# Comparing crystals that contain arsenic by mean nearest-neighbour distance, bulk modulus and formation energy

Using PET-MAD-S 1.6+D3(BJ) in UPET 0.3.1, we calculated the mean nearest-neighbour distance, bulk modulus and formation energy of 12 crystals that contain arsenic, and the results are collected in the table below. The mean atomic mass in the table is not a calculated result, but follows directly from each formula.

```
crystal         structure  mean atomic mass (u)  mean nearest-neighbour distance (Å)  bulk modulus (GPa)  formation energy (eV/atom)
Al4As3P              Pmm2                  45.5                                2.409                  73                     −0.6237
Al2Ga3Sb3As2         Imm2                  77.8                                2.517                  58                     −0.3007
In3SbAsP               Cm                  95.4                                2.607                  56                     −0.2882
AlGaIn4Sb2As4          C2                  91.6                                2.587                  55                     −0.3126
AlGa3In2As3P3          P1                  65.3                                2.412                  69                     −0.4536
Al2GaIn2As5            Pm                  72.8                                2.482                  64                     −0.4579
Al5As3P2            I-4m2                  42.2                                2.407                  74                     −0.6397
Al5Sb4As              I-4                  69.7                                2.567                  55                     −0.2867
Ga6In6Sb9As2P          P1                  99.3                                2.573                  50                     −0.2357
Ga3In3Sb2As2P2     Pmn2_1                  84.1                                2.496                  59                     −0.2999
In3SbAsP               Pm                  95.4                                2.609                  55                     −0.2812
Al4GaInAs6           P3m1                  61.8                                2.462                  68                     −0.5095
```

For bulk modulus, Al5As3P2 sits at the upper end of the table with 74 GPa and Ga6In6Sb9As2P at the lower end with 50 GPa. The bulk modulus and the mean nearest-neighbour distance pull in opposite directions for most of these crystals, a higher bulk modulus generally coming with a smaller mean nearest-neighbour distance. The trend is not without exceptions. The bulk modulus of In3SbAsP (Cm) is higher than that of Al5Sb4As, 56 GPa compared with 55 GPa, but the mean nearest-neighbour distance of In3SbAsP (Cm) is larger: 2.607 Å against 2.567 Å. The same thing happens with In3SbAsP (Pm) and Ga6In6Sb9As2P, whose bulk moduli are 55 GPa and 50 GPa respectively. Despite the higher bulk modulus, In3SbAsP (Pm) ends up with a mean nearest-neighbour distance of 2.609 Å, which is larger than the 2.573 Å of Ga6In6Sb9As2P. Averaged over the 7 crystals that contain antimony, the bulk modulus is 55 GPa. For the others, it is 70 GPa.